### Computed Young's modulus, mean nearest-neighbour distance, density and Poisson's ratio of crystals that contain fluorine

We calculated Young's modulus, mean nearest-neighbour distance, density and Poisson's ratio for 9 crystals that contain fluorine. The method was PBEsol, and the program was Quantum ESPRESSO 7.5.

```
crystal          structure  Young's modulus (GPa)  mean nearest-neighbour distance (Å)  density (g/cm³)  Poisson's ratio
MgCoF4                Cmmm                  108.9                                 2.00            3.930             0.33
CaF2                  Pnnm                   63.8                                 2.24            2.758             0.34
KPdF3     cubic perovskite                   56.1                                 2.29            4.444             0.38
Na2YTe2F              Cmmm                   51.7                                 2.71            4.068             0.28
Na4Cl3F              Pm-3m                   42.2                                 2.72            2.234             0.25
Zn3Br4F2            I4/mmm                   40.8                                 2.23            4.286             0.33
HgF2              fluorite                   39.7                                 2.40            9.291             0.43
CsRb3F4              Pm-3m                   34.0                                 2.85            4.152             0.30
NaHF2                 R-3m                   29.1                                 1.44            2.127             0.36
```

Between the mean nearest-neighbour distance and the Young's modulus, this table shows no clear connection.